## Log entry: lattice parameter a, density of states near the Fermi level and lattice parameter b of crystals of space group P2/m that contain selenium

The numbers in this table are calculated, not measured: lattice parameter a, density of states near the Fermi level and lattice parameter b for 8 crystals of space group P2/m that contain selenium, from PBE+D3(BJ) runs in the unnamed code.

| crystal | a (Å) | DOS within 0.2 eV of the Fermi level (states/eV per atom) | b (Å) |
|---|---|---|---|
| ZrHfTe2Se2 | 6.4092 | 0.21 | 3.7913 |
| ZrTiSe4 | 5.9298 | 0.21 | 3.6129 |
| ZrSnSe4 | 5.9805 | 0.24 | 3.7685 |
| HfTaSe4 | 6.0920 | 0.34 | 3.5629 |
| TaSnSe4 | 5.9081 | 0.42 | 3.6300 |
| NbSnSe4 | 5.8399 | 0.47 | 3.6207 |
| VPtSe4 | 5.3586 | 0.50 | 3.5695 |
| NbPtSe4 | 5.6621 | 0.61 | 3.6278 |

Roughly speaking, lattice parameter a runs against density of states near the Fermi level: a higher density of states near the Fermi level mostly goes with a smaller lattice parameter a. Not every pair follows it. For HfTaSe4 the density of states near the Fermi level is 0.34 states/eV per atom and for ZrTiSe4 it is 0.21 states/eV per atom, but the lattice parameter a of HfTaSe4 (6.0920 Å) is larger than that of ZrTiSe4 (5.9298 Å). ZrHfTe2Se2 comes out with the largest lattice parameter a, 6.4092 Å. The smallest lattice parameter a belongs to VPtSe4, at 5.3586 Å.